Results for crystals that contain chlorine: transverse speed of sound and formation energy

This section reports transverse speed of sound and formation energy of 14 crystals that contain chlorine, computed with PET-MAD-S 1.6 in UPET 0.3.1.

```json
[
  {"crystal": "BaMgCl2F2", "structure": "Cm", "transverse speed of sound (km/s)": 2.00, "formation energy (eV/atom)": -3.27},
  {"crystal": "Ca4Cl5F3", "structure": "Pm", "transverse speed of sound (km/s)": 2.17, "formation energy (eV/atom)": -3.24},
  {"crystal": "Cs2LiLaCl6", "structure": "Fm-3m", "transverse speed of sound (km/s)": 1.81, "formation energy (eV/atom)": -2.48},
  {"crystal": "Na2ClF", "structure": "P4/mmm", "transverse speed of sound (km/s)": 2.88, "formation energy (eV/atom)": -2.40},
  {"crystal": "Th2BrN2Cl", "structure": "P4mm", "transverse speed of sound (km/s)": 2.22, "formation energy (eV/atom)": -2.39},
  {"crystal": "Ca3AsCl3", "structure": "Pm-3m", "transverse speed of sound (km/s)": 3.25, "formation energy (eV/atom)": -2.32},
  {"crystal": "Cs3KCl4", "structure": "Pm-3m", "transverse speed of sound (km/s)": 1.57, "formation energy (eV/atom)": -2.23},
  {"crystal": "CsLi2Cl3", "structure": "Cmcm", "transverse speed of sound (km/s)": 1.64, "formation energy (eV/atom)": -2.15},
  {"crystal": "Pb2BrClF2", "structure": "P4mm", "transverse speed of sound (km/s)": 1.60, "formation energy (eV/atom)": -2.00},
  {"crystal": "Li4Br3Cl", "structure": "Pm-3m", "transverse speed of sound (km/s)": 2.45, "formation energy (eV/atom)": -1.89},
  {"crystal": "Cs2CdPbCl6", "structure": "Fm-3m", "transverse speed of sound (km/s)": 1.70, "formation energy (eV/atom)": -1.80},
  {"crystal": "BaHfNCl", "structure": "R3m", "transverse speed of sound (km/s)": 2.38, "formation energy (eV/atom)": -1.47},
  {"crystal": "KHCl2", "structure": "I4/mcm", "transverse speed of sound (km/s)": 2.23, "formation energy (eV/atom)": -1.43},
  {"crystal": "NaCuICl", "structure": "P4/mmm", "transverse speed of sound (km/s)": 1.86, "formation energy (eV/atom)": -1.02}
]
```

The highest formation energy in the table belongs to NaCuICl (-1.02 eV/atom), the lowest to BaMgCl2F2 (-3.27 eV/atom). The transverse speed of sound and the formation energy show no consistent trend with respect to each other here. With almost equal transverse speeds of sound, 2.22 km/s for Th2BrN2Cl and 2.23 km/s for KHCl2, the two crystals differ clearly in formation energy, at -2.39 eV/atom and -1.43 eV/atom. Splitting the table by whether the crystals contain fluorine gives mean formation energies of -2.73 eV/atom for those 4 crystals and -1.92 eV/atom for the others.